### Data brief on crystals of space group Pm: mean nearest-neighbour distance and lattice parameter b

For 10 crystals of space group Pm, I give the mean nearest-neighbour distance and lattice parameter b below. These are calculated values, obtained with revPBE+D3(BJ) as implemented in CP2K 2026.2.

| crystal | mean nearest-neighbour distance (Å) | b (Å) |
|---|---|---|
| AlInBiAs | 2.586 | 4.350 |
| AlInPBr | 2.517 | 3.949 |
| Zn3CdO4 | 2.008 | 3.322 |
| Si3Ge3N8 | 1.757 | 2.991 |
| AlInSbAs | 2.556 | 4.296 |
| Bi2Sb6Te10SeS | 2.984 | 4.213 |
| Hg4Te2SeS | 2.647 | 4.439 |
| AlGa2InAsP3 | 2.377 | 3.941 |
| SiGe5N8 | 1.808 | 3.059 |
| Cd4Te2SeS | 2.626 | 4.400 |

- Of all entries, Bi2Sb6Te10SeS shows the largest mean nearest-neighbour distance, 2.984 Å. At the other end is Si3Ge3N8, with 1.757 Å.
- On the whole, the mean nearest-neighbour distance follows the lattice parameter b: a larger lattice parameter b mostly comes with a larger mean nearest-neighbour distance.
- AlInBiAs and Bi2Sb6Te10SeS do not fit the tendency. With 4.350 Å against 4.213 Å, AlInBiAs has the larger lattice parameter b, while its mean nearest-neighbour distance of 2.586 Å is smaller than the 2.984 Å of Bi2Sb6Te10SeS.